### Results for films with (11-20) faces: surface energy, work function and mean nearest-neighbour distance

The following table presents the surface energy, work function and mean nearest-neighbour distance of 7 films with (11-20) faces, as calculated with r2SCAN using the unnamed plane-wave code.

| crystal | crystal structure | film | surface energy (J/m²) | work function (eV) | mean nearest-neighbour distance (Å) |
|---|---|---|---|---|---|
| ZrTiC2(11-20) | R-3m | 6.4 Å | 3.269 | 3.33 | 2.0571 |
| VMoN2(11-20) | P-6m2 | 5.6 Å | 2.801 | 4.41 | 1.9955 |
| HfTiNbN3(11-20) | P3m1 | 4.6 Å | 2.762 | 3.46 | 2.0832 |
| ZnBe6Ni(11-20) | R-3m | 9.2 Å | 1.791 | 5.07 | 2.1951 |
| Al6NiCuPt2(11-20) | P3m1 | 6.2 Å | 1.554 | 4.77 | 2.4650 |
| ThCd2(11-20) | P6/mmm | 12.5 Å | 0.998 | 3.94 | 3.0635 |
| PdTe(11-20) | NiAs type | 6.2 Å | 0.504 | 4.75 | 2.6817 |

A larger mean nearest-neighbour distance is, for the most part, accompanied by a lower surface energy. ZrTiC2(11-20) and VMoN2(11-20) do not follow the tendency. The mean nearest-neighbour distance is 2.0571 Å for ZrTiC2(11-20) and 1.9955 Å for VMoN2(11-20), so larger for ZrTiC2(11-20), while the surface energy of ZrTiC2(11-20) (3.269 J/m²) is higher than that of VMoN2(11-20) (2.801 J/m²). Of all the entries, ZrTiC2(11-20) shows the highest surface energy (3.269 J/m²), while PdTe(11-20) shows the lowest surface energy (0.504 J/m²).